For 10 crystals that contain oxygen, the table gives the band gaps as calculated with PBEsol in SIESTA. Before these calculations, the structures were relaxed with PBE. The mean atomic mass comes from the formula alone, not from the calculations.

\begin{tabular}{lrrr}
\hline
crystal & structure & band gap (eV) & mean atomic mass (u) \\
\hline
MgZnO2 & R3m & 1.678 & 30 \\
ZrTaNbO6 & P3m1 & 0.000 & 51 \\
LaLuAl2O6 & P4/mmm & 3.107 & 46 \\
VO2 & P4\_2/mnm & 0.000 & 28 \\
Ba2LaTaO6 & C2/m & 3.464 & 69 \\
CaYAlO4 & I4mm & 3.522 & 31 \\
ScTaO4 & P2/c & 3.897 & 48 \\
GaInCuAgO4 & P3m1 & 0.000 & 52 \\
MnZnNiO4 & Imma & 0.000 & 35 \\
CrPdO2 & C2/m & 0.000 & 48 \\
\hline
\end{tabular}

Ba2LaTaO6 and CaYAlO4 have nearly the same band gap (3.464 eV and 3.522 eV) but clearly different values of mean atomic mass (69 u and 31 u). The mean atomic mass does not follow the band gap in any evident way in this table.